## A survey of net spin moments per atom in crystals of three elements

Calculations with MS-B86bl in VASP 6.6.1 supplied the net spin moments per atom for the 12 crystals of three elements listed here. The geometries were not optimised in these calculations but taken from an earlier relaxation with r2SCAN. No calculation was needed for the mean atomic mass, which is fixed by the composition of each crystal.

| crystal | structure | net moment per atom (μB) | mean atomic mass (u) |
|---|---|---|---|
| LaFeO3 | R-3c | 0.90 | 48.55 |
| Ti3WO8 | Immm | 0.15 | 37.95 |
| Ir3WO8 | Immm | 0.04 | 74.04 |
| MnCo5Ni2 | I4/mmm | 1.69 | 58.37 |
| CrAg2O2 | P-3m1 | 0.55 | 59.95 |
| MnCo5Pd2 | I4/mmm | 1.68 | 70.31 |
| MnBiO3 | R3m | 0.80 | 62.38 |
| CoBiO3 | R3m | 0.00 | 63.18 |
| AlNiCu3 | Cm | 0.07 | 55.26 |
| NiBiO3 | R3m | 0.20 | 63.13 |
| BiFeO3 | R3m | 1.00 | 62.56 |
| MnCo5Pt2 | I4/mmm | 1.70 | 92.47 |

Among these crystals, MnCo5Pt2 has the largest net spin moment per atom, at 1.70 μB, and CoBiO3 the smallest, at 0.00 μB. Knowing the mean atomic mass of one of these crystals says little about its net spin moment per atom. CoBiO3 and BiFeO3 have nearly the same mean atomic mass, 63.18 u and 62.56 u, but clearly different net spin moments per atom: 0.00 μB and 1.00 μB.